Density of states near the Fermi level and work function of films that contain tungsten from calculation

In what follows, 11 films that contain tungsten are compared by their density of states near the Fermi level and work function, all calculated with r2SCAN in the unnamed plane-wave code. The structures used here had been relaxed beforehand with PBE.

| crystal | crystal structure | film | DOS within 0.2 eV of the Fermi level (states/eV per atom) | work function (eV) |
|---|---|---|---|---|
| TaWN2(100) | Imm2 | 5.8 Å | 0.59 | 4.617 |
| IrWO5(110) | Amm2 | 6.8 Å | 0.34 | 6.665 |
| HfNbW2C3(11-20) | R3m | 4.7 Å | 0.51 | 3.833 |
| TaWO4(100) | P-42_1m | 5.0 Å | 0.39 | 5.163 |
| WAs2(100) | C2/m | 12.0 Å | 0.54 | 4.753 |
| WN(11-20) | WC type | 8.6 Å | 0.45 | 4.529 |
| TiWCN(11-20) | P3m1 | 4.4 Å | 0.55 | 4.059 |
| W5Mo2(100) | Fmmm | 7.9 Å | 0.91 | 4.194 |
| WSiSn(0001) | – | 9 Å, Sn at the surface | 0.62 | 3.640 |
| WB(110) | I4_1/amd | 5.6 Å | 0.44 | 4.718 |
| WSiAs(0001) | – | 9 Å, As at the surface | 0.56 | 4.151 |

Crystals with a higher density of states near the Fermi level mostly have a smaller work function. An exception appears with TaWN2(100) and HfNbW2C3(11-20). Although TaWN2(100) has the higher density of states near the Fermi level (0.59 states/eV per atom against 0.51 states/eV per atom), its work function of 4.617 eV is larger than the 3.833 eV of HfNbW2C3(11-20). WAs2(100) and WN(11-20) likewise run against the tendency, since WAs2(100) combines a higher density of states near the Fermi level (0.54 states/eV per atom versus 0.45 states/eV per atom for WN(11-20)) with a work function of 4.753 eV, which is larger than the 4.529 eV found for WN(11-20). With 0.91 states/eV per atom, W5Mo2(100) has the highest density of states near the Fermi level in the table, and IrWO5(110) has the lowest, at 0.34 states/eV per atom.